For 8 crystals that contain indium we collect here the formation energy and mean nearest-neighbour distance, obtained from calculations with PET-OMat-S+D3(BJ) in UPET. The mean atomic mass is not a result of the calculations. It follows directly from the chemical formula. These results say nothing about whether the crystals can all be made. Some of them exist only on paper.

| crystal | formation energy (eV/atom) | mean atomic mass (u) | mean nearest-neighbour distance (Å) |
|---|---|---|---|
| In4Sb4Te10SeS (P1) | −0.21 | 116.7 | 2.874 |
| InAgSeS (I2_12_12_1) | −0.42 | 83.4 | 2.529 |
| InS (P6_3/mmc) | −0.60 | 73.4 | 2.535 |
| InCuP2Se6 (P-31c) | −0.19 | 71.4 | 2.313 |
| InAgCl4 (C2/m) | −1.13 | 60.7 | 2.562 |
| GaIn2N3 (Immm) | 0.07 | 56.9 | 2.215 |
| Sc3In2N5 (Immm) | −1.20 | 43.5 | 2.250 |
| AlGaInN3 (P2_1) | −0.73 | 42.3 | 1.946 |

The mean nearest-neighbour distance is largest for In4Sb4Te10SeS (2.874 Å) and smallest for AlGaInN3 (1.946 Å). Crystals with a higher mean atomic mass mostly show a larger mean nearest-neighbour distance too, even if a few do not follow this pattern. The tendency breaks down for InAgSeS and InAgCl4: InAgSeS has the higher mean atomic mass of the two (83.4 u against 60.7 u), yet its mean nearest-neighbour distance (2.529 Å) is smaller than that of InAgCl4 (2.562 Å).